I calculated the transverse speed of sound, Young's modulus, bulk modulus and minimum optical phonon frequency of 11 crystals that contain carbon with PET-OMat-S in UPET, and the table below lists the results.

| crystal | structure | transverse speed of sound (km/s) | Young's modulus (GPa) | bulk modulus (GPa) | min. optical phonon at Γ (cm⁻¹) |
|---|---|---|---|---|---|
| ZnCdC2S6 | R-3 | 2.1 | 42.2 | 50.69 | −65 |
| TaSiC2 | Pm | 3.0 | 192.6 | 195.43 | 54 |
| ErTiC4 | Pmmm | 3.8 | 275.9 | 182.71 | 84 |
| Ta3NbC4 | C2/m | 3.7 | 441.2 | 309.05 | 84 |
| Li6SeC | P-6m2 | 3.0 | 46.1 | 35.75 | 106 |
| ZrV2CN2 | Imm2 | 4.6 | 333.8 | 251.14 | 107 |
| AlWCN | P3m1 | 2.7 | 161.0 | 208.38 | 115 |
| Hf2Ti3CN4 | C2/m | 4.1 | 375.7 | 250.15 | 143 |
| Ta3CrCN3 | Pm | 4.0 | 504.2 | 323.87 | 164 |
| HfAlC2 | P4/mmm | 3.8 | 301.4 | 199.30 | 189 |
| Ti4CN3 | C2/m | 5.7 | 424.5 | 262.36 | 194 |

As a rough rule, a higher transverse speed of sound comes with a higher minimum optical phonon frequency in these crystals. One exception is ErTiC4: its transverse speed of sound is higher than that of AlWCN (3.8 km/s against 2.7 km/s), yet its minimum optical phonon frequency is lower (84 cm⁻¹ against 115 cm⁻¹). ZrV2CN2 and HfAlC2 also go against the trend. ZrV2CN2 has the higher transverse speed of sound of the two (4.6 km/s against 3.8 km/s), but its minimum optical phonon frequency is lower than that of HfAlC2 (107 cm⁻¹ against 189 cm⁻¹). I split the table: the 5 crystals that contain nitrogen average 145 cm⁻¹ in minimum optical phonon frequency, the remaining ones 75 cm⁻¹. Of all rows, Ti4CN3 shows the highest minimum optical phonon frequency, at 194 cm⁻¹. The lowest minimum optical phonon frequency belongs to ZnCdC2S6, at −65 cm⁻¹.

In the phonon table below, a negative frequency stands for an imaginary one. I read any such entry as a sign that the structure is not stable in this form.